### Computed density and mean nearest-neighbour distance of crystals of space group Cmmm that contain carbon

I calculated the density and mean nearest-neighbour distance of 9 crystals of space group Cmmm that contain carbon with PET-MAD-S 1.6, using UPET, and collected the results in the following table.

| crystal | density (g/cm³) | mean nearest-neighbour distance (Å) |
|---|---|---|
| Ti4CN | 4.74 | 2.0881 |
| BaMgC4 | 2.99 | 1.6931 |
| CaMgC4 | 2.04 | 1.6152 |
| Ti4C3 | 4.64 | 2.1181 |
| TiSiC | 4.17 | 1.9656 |
| Hf2TiC3 | 10.33 | 2.2428 |
| SrMgC4 | 2.62 | 1.6503 |
| Zr4CN3 | 7.03 | 2.3005 |
| HfTiC2 | 8.41 | 2.1840 |

- Crystals with a higher density tended to have a larger mean nearest-neighbour distance as well.
- This did not hold for Ti4CN and Ti4C3. The density of Ti4CN was higher, 4.74 g/cm³ against 4.64 g/cm³, yet its mean nearest-neighbour distance was smaller, 2.0881 Å against 2.1181 Å.
- The 3 crystals that contain magnesium had a mean density of 2.55 g/cm³, while the mean for the remaining crystals was 6.55 g/cm³.
- Going down the group in the series CaMgC4 2.04 g/cm³, SrMgC4 2.62 g/cm³, BaMgC4 2.99 g/cm³, the density rose each time.